The following values of elastic constant C33, minimum optical phonon frequency and Young's modulus were obtained by calculation for 12 crystals of space group I-4m2. All calculations used PET-OMat-S as implemented in UPET.

```
crystal,C33 (GPa),min. optical phonon at Γ (cm⁻¹),Young's modulus (GPa)
Cd5TeSe2S2,55.9,31.31,42.5
AlIn2As3,77.3,52.88,73.9
Ge2Sn3C,82.2,46.55,79.6
AlGa2SbP2,95.3,65.80,94.0
AlGa2As2N,120.7,76.67,116.8
LuMnCoSi2,165.9,127.26,168.5
CdNi4HgO8,166.0,85.24,106.1
InB2AsP2,198.4,100.13,160.9
ZrSi2C3,297.3,173.68,161.9
Si4SnC5,331.2,137.55,357.1
TiSi4C5,340.1,145.34,246.9
B3PN2,529.7,315.82,487.9
```

- A higher elastic constant C33 mostly goes together with a higher Young's modulus in this table.
- One departure from this concerns InB2AsP2 and LuMnCoSi2. Although the elastic constant C33 of InB2AsP2 is higher, at 198.4 GPa against 165.9 GPa, its Young's modulus is lower, at 160.9 GPa against 168.5 GPa.
- Among these crystals the Young's modulus is highest for B3PN2 (487.9 GPa) and lowest for Cd5TeSe2S2 (42.5 GPa).